Here we give the band gap and bulk modulus of 10 crystals of two elements. The values come from r2SCAN calculations in the unnamed code. Note one point about the mean atomic mass. It is taken from the formula, not calculated.

```
crystal     structure  mean atomic mass (u)  band gap (eV)  bulk modulus (GPa)
GeS2            I-42d                  45.6           2.96                  22
Li2O2        P6_3/mmc                  11.5           2.83                  81
PbF4           I4/mmm                  56.6           2.72                  26
Rb2S     antifluorite                  67.7           2.36                  18
LaN            P6_3mc                  76.5           1.44                  82
CrN              Pmmn                  33.0           0.30                 267
MoGe2          I4/mmm                  80.4           0.00                 176
ZrB2        AlB2 type                  37.6           0.00                 242
ZrSi2            Cmcm                  49.1           0.00                 127
Ta2H             C222                 121.0           0.00                 213
```

The table shows a trend. When the bulk modulus is higher, the band gap is mostly smaller. Among the departures from this tendency is CrN. Its bulk modulus of 267 GPa exceeds the 176 GPa of MoGe2, whereas its band gap (0.30 eV) is larger than the 0.00 eV found for MoGe2. Li2O2 and LaN are close in bulk modulus, with 81 GPa and 82 GPa. In band gap they are far apart, at 2.83 eV and 1.44 eV. CrN has the highest bulk modulus in the table, 267 GPa. Rb2S has the lowest, 18 GPa.